## Survey of elastic constant C11, elastic constant C33 and Young's modulus across crystals that contain nitrogen

Calculations with MACE-MPA-0 in MACE give the elastic constant C11, elastic constant C33 and Young's modulus of 13 crystals that contain nitrogen. The table collects the results.

```
crystal     structure  C11 (GPa)  C33 (GPa)  Young's modulus (GPa)
InBPN            P3m1     125.15      190.2                  99.10
NbVN             P3m1     352.67      390.2                 132.99
Cr4MoN5          R-3m     240.92      205.5                 137.92
ScGa4InN6        P3m1     227.59      261.7                 147.87
TiMnN           I-4m2     279.54       90.8                 189.36
ZnGeN2            R3m     278.45      301.0                 195.53
TaNb4VN6          P-6     381.59      462.4                 225.52
TaV4CN4          P3m1     457.60      536.9                 285.12
TiTaN2            P-6     416.74      521.5                 290.48
Zr2HfCrN4        P4mm     408.41      467.5                 297.79
HfTi4Al2N7        R3m     392.84      463.9                 336.02
ZrRuMo4N6        P3m1     450.76      658.5                 358.89
TaW2N3          P-62m     716.28      813.8                 467.91
```

The Young's modulus reaches its maximum for TaW2N3 and its minimum for InBPN. The two values are 467.91 GPa and 99.10 GPa. Crystals with a higher elastic constant C11 tend to have a higher Young's modulus as well. The rule is not strict. Not every pair follows this. TaV4CN4 has an elastic constant C11 of 457.60 GPa, and HfTi4Al2N7 one of 392.84 GPa. The Young's modulus of TaV4CN4 is lower, however, at 285.12 GPa compared with 336.02 GPa.